This table gives calculated values of effective electron mass, effective hole mass and minimum direct gap for 13 crystals that contain tin. The calculations were done with LAK in VASP. The crystal structures used here had already been relaxed with r2SCAN, which is a different method. Bear in mind that the mean atomic mass needs no calculation of this kind, since it comes straight from the formula.

```
crystal    structure  electron mass (mₑ)  mean atomic mass (u)  hole mass (mₑ)  minimum direct gap (eV)
LaNbSn2O6        R-3               0.957                    57            0.70                      2.8
LaTaSn2O6        R-3               0.508                    65            0.72                      3.2
SrAl2SnO6      I-42m               0.394                    36            1.30                      1.7
Si2GeSnO8         Pm               0.364                    31            1.41                      3.5
SnS             Pnma               0.304                    75            0.60                      1.7
Si2Ge3Sn      Pmn2_1               0.290                    65            0.22                      0.5
CdGe2SnO7         C2               0.277                    44            2.39                      3.0
Si4Ge5Sn          Cm               0.262                    59            0.17                      1.0
Si5Sn3            Pm               0.227                    62            0.17                      0.8
HfSn5N8          I-4               0.169                    63            0.70                      1.1
SnC           P6_3mc               0.118                    65            0.26                      1.5
ZnSnN2        P2_1/c               0.103                    53            0.31                      0.8
SiGe4Sn        I-4m2               0.050                    73            0.09                      0.6
```

As a rule, crystals with a larger minimum direct gap also have a larger effective hole mass, though there are exceptions. Not every pair follows this. The effective hole mass of LaNbSn2O6 (0.70 mₑ) is smaller than that of SrAl2SnO6 (1.30 mₑ), even though LaNbSn2O6 has a larger minimum direct gap, 2.8 eV against 1.7 eV. If we pick out the 5 crystals that contain oxygen, their average minimum direct gap is 2.8 eV. For the others, it is 1.0 eV.